## Overview of mean nearest-neighbour distance and surface energy in films with (001) faces

The mean nearest-neighbour distance and surface energy shown here for 20 films with (001) faces come from rigid-ion Morse calculations run in LAMMPS 22 Jul 2025.

| crystal | crystal structure | film | mean nearest-neighbour distance (Å) | surface energy (J/m²) |
|---|---|---|---|---|
| SiGeO4(001) | P2_1/c | 4.7 Å | 1.6082 | 1.69 |
| MgSiO3(001) | C2/c | 9.9 Å | 1.6594 | 1.55 |
| Al2O3(001) | C2/m | 5.5 Å | 1.6999 | 1.91 |
| ZrSiO4(001) | I4_1/a | 10.5 Å | 1.7179 | 1.73 |
| GeO2(001) | P4_2/mnm | 5.8 Å | 1.7310 | 1.75 |
| ZrGeO4(001) | I4_1/a | 13.2 Å | 1.8084 | 1.47 |
| GeSnO4(001) | P2_1/c | 5.1 Å | 1.8406 | 1.89 |
| MgTi2O5(001) | Cmcm | 15.2 Å | 1.8561 | 1.41 |
| ZrTiO4(001) | I4_1/a | 7.8 Å | 1.8640 | 1.25 |
| TiO2(001) | Pbcn | 7.3 Å | 1.8776 | 1.72 |
| MgTiO3(001) | C2/m | 17.8 Å | 1.8878 | 1.02 |
| ZnSn2O5(001) | Cmcm | 10.3 Å | 1.9535 | 1.99 |
| MgSn2O5(001) | Cmcm | 10.2 Å | 1.9571 | 1.99 |
| SnO2(001) | Pa-3 | 7.7 Å | 1.9922 | 2.28 |
| ZrO2(001) | P2_1/c | 5.3 Å | 2.0320 | 2.24 |
| MgZn2O3(001) | Immm | 9.0 Å | 2.0344 | 1.98 |
| CaSnO3(001) | Pnma | 11.2 Å | 2.0838 | 1.78 |
| MgO(001) | rock salt | 4.2 Å | 2.1206 | 1.10 |
| SrZrO3(001) | Pnma | 8.6 Å | 2.1524 | 1.86 |
| CaO(001) | rock salt | 14.5 Å | 2.3872 | 0.81 |

Of all entries, CaO(001) has the largest mean nearest-neighbour distance, at 2.3872 Å, and SiGeO4(001) the smallest, at 1.6082 Å. In these data, mean nearest-neighbour distance and surface energy do not appear to be related in any clear way. GeSnO4(001) and ZrTiO4(001) have nearly the same mean nearest-neighbour distance (1.8406 Å and 1.8640 Å) but clearly different surface energy, 1.89 J/m² against 1.25 J/m².